### Calculated distance to the site's neighbours and change in volume per atom for point defects in crystals that contain germanium

This file holds distance to the site's neighbours and change in volume per atom for 17 point defects in crystals that contain germanium. The values come from PBEsol calculations run in GPAW 26.7.0.

```
crystal	crystal structure	defect	mean distance to neighbours (Å)	change in volume (%)
SiGe3C4	Cm	25% Sb	2.099	3.1
Si5GeSnC5	Cm	In-doped, cell of 36 atoms	2.162	2.1
GeO2	I4_1/amd	S-doped, cell of 30 atoms	2.223	3.8
Si5Ge	Imm2	10% As	2.432	0.4
SiGe3	P3m1	1.85% As	2.493	0.3
Ge3Sn	P6_3mc	4.17% Ga	2.518	-0.2
Si3Ge3Sn2	P3m1	8.33% As	2.541	0.7
SiGe	Pmma	In-doped, cell of 32 atoms	2.546	1.7
Si3Ge4Sn	P-43m	Mg-doped, cell of 32 atoms	2.555	-0.1
Si3Ge7	R3m	Bi-doped, cell of 30 atoms	2.706	3.1
SiGe7	P3m1	Bi-doped, cell of 32 atoms	2.708	3.4
RuGe	P2_13	Si-doped, cell of 32 atoms	2.759	-0.5
SiGe4Sn	P3m1	Bi-doped, cell of 24 atoms	2.780	3.5
Ge2TeS	Cm	C-doped, cell of 32 atoms	2.806	-1.5
Mg2Ge	antifluorite	Sb-doped, cell of 24 atoms	2.927	2.2
MgScGe2	Amm2	14.3% Na	2.949	1.6
BaPtGe	P2_13	12.5% K	3.778	-0.1
```

The largest distance to the site's neighbours belongs to BaPtGe with 12.5% K (3.778 Å). The smallest distance to the site's neighbours belongs to SiGe3C4 with 25% Sb (2.099 Å). The distance to the site's neighbours does not follow the change in volume per atom in any clear way in these data.